### Sodium-doped crystals: change in volume per atom, substitution energy and distance to the site's neighbours

Calculations with r2SCAN+D3(BJ) in the unnamed plane-wave code gave the change in volume per atom, substitution energy and distance to the site's neighbours listed here. The table holds 12 sodium-doped crystals.

| crystal | crystal structure | defect | change in volume (%) | substitution energy (eV) | mean distance to neighbours (Å) |
|---|---|---|---|---|---|
| SiO2 | P4_2/mnm | Na-doped, cell of 48 atoms | 3.03 | 11.75 | 2.02 |
| TiO2 | I4_1/amd | Na-doped, cell of 54 atoms | 3.00 | 9.89 | 2.27 |
| MoSe2 | P6_3/mmc | Na-doped, cell of 24 atoms | 2.73 | 4.38 | 2.69 |
| Ge | diamond | Na-doped, cell of 32 atoms | 2.30 | 2.98 | 2.67 |
| LiTaO3 | R3c | Na-doped, cell of 40 atoms | 2.05 | 0.69 | 2.29 |
| GaSb | zinc blende | Na-doped, cell of 32 atoms | 1.77 | 1.66 | 2.85 |
| ZnS | wurtzite | Na-doped, cell of 36 atoms | 1.56 | 1.35 | 2.55 |
| Ta2O5 | Cmmm | Na-doped, cell of 28 atoms | 1.08 | 12.54 | 2.30 |
| MoS2 | P6_3/mmc | Na-doped, cell of 54 atoms | 1.01 | 5.60 | 2.57 |
| InSe | P-6m2 | Na-doped, cell of 32 atoms | -0.15 | 1.66 | 3.00 |
| SrCaTi2O6 | I-42m | Na-doped, cell of 40 atoms | -0.53 | 5.18 | 2.75 |
| SnSe2 | CdI2 type | Na-doped, cell of 27 atoms | -3.04 | 1.36 | 2.90 |

There is a tendency here. A larger change in volume per atom mostly means a smaller distance to the site's neighbours. Compare Na-doped MoSe2 with Na-doped Ta2O5. Na-doped MoSe2 has the larger change in volume per atom: 2.73 % against 1.08 %. Its distance to the site's neighbours is larger, though: 2.69 Å against 2.30 Å. Na-doped GaSb versus Na-doped MoS2 is likewise an exception. Change in volume per atom: 1.77 % for Na-doped GaSb, 1.01 % for Na-doped MoS2. So Na-doped GaSb has the larger change in volume per atom. Distance to the site's neighbours: 2.85 Å for Na-doped GaSb, 2.57 Å for Na-doped MoS2. So its distance to the site's neighbours is larger. Na-doped InSe has the largest distance to the site's neighbours, at 3.00 Å. Na-doped SiO2 has the smallest, at 2.02 Å. Consider the 5 crystals that contain oxygen. On average their distance to the site's neighbours is 2.33 Å. The remaining crystals average 2.75 Å.

Two conventions apply. The defects are neutral, and atoms are exchanged with the pure elements.